In-plane Young's modulus and mean nearest-neighbour distance for a set of sheets that contain sulfur

Each row of the table below is one of 10 sheets that contain sulfur. The columns give the in-plane Young's modulus and mean nearest-neighbour distance, which we calculated with GFN1-xTB in tblite.

| crystal | in-plane Young's modulus (N/m) | mean nearest-neighbour distance (Å) |
|---|---|---|
| WS2 | 112.66 | 2.42 |
| W2SeS3 | 111.65 | 2.43 |
| W2Se3S | 108.61 | 2.47 |
| WMoS4 | 95.40 | 2.42 |
| Mo2SeS3 | 77.85 | 2.47 |
| Mo3Se2S4 | 77.81 | 2.48 |
| MoSeS | 76.30 | 2.50 |
| Mo3Se5S | 74.95 | 2.53 |
| Ti3SnS8 | 58.92 | 2.36 |
| PtS2 | 50.76 | 2.42 |

We looked for a trend between the mean nearest-neighbour distance and the in-plane Young's modulus and did not find one in this table. Looking down the mean nearest-neighbour distance column, we found the largest value for Mo3Se5S (2.53 Å) and the smallest for Ti3SnS8 (2.36 Å).